## Results for crystals that contain tin: density of states near the Fermi level, density and volume per atom

The following table holds calculated values of the density of states near the Fermi level, density and volume per atom for 8 crystals that contain tin. The calculations were done with LDA in Quantum ESPRESSO. The mean atomic mass is not a result of the calculations but follows directly from the formula.

```
crystal       structure  DOS within 0.2 eV of the Fermi level (states/eV per atom)  mean atomic mass (u)  density (g/cm³)  volume per atom (Å³)
PtSn          NiAs type                                                        0.4                 156.9            13.32                  19.6
FeSn             P6/mmm                                                        1.0                  87.3             8.82                  16.4
Cu3Sn             P-6m2                                                        0.4                  77.3             8.87                  14.5
Si2GeSnC2          P3m1                                                        0.1                  45.3             5.01                  15.0
Pd3Sn             Fm-3m                                                        0.4                 109.5            11.84                  15.4
BeSnS2            P-4m2                                                        0.3                  48.0             3.93                  20.3
SnP         zinc blende                                                        1.0                  74.8             4.46                  27.9
ScAgSn     half-Heusler                                                        0.1                  90.5             7.08                  21.2
```

Of all crystals listed, PtSn has the highest density, at 13.32 g/cm³, and BeSnS2 the lowest, at 3.93 g/cm³. Where the mean atomic mass is higher, the density is mostly higher too. This does not hold for ScAgSn and Cu3Sn. The mean atomic mass of ScAgSn is higher (90.5 u against 77.3 u), but its density is lower, at 7.08 g/cm³ against 8.87 g/cm³. The atoms of ScAgSn occupy more room than those of Cu3Sn (21.2 Å³ against 14.5 Å³ per atom). As density is the mean atomic mass over the volume per atom, this is why ScAgSn is the less dense crystal even though its atoms are heavier.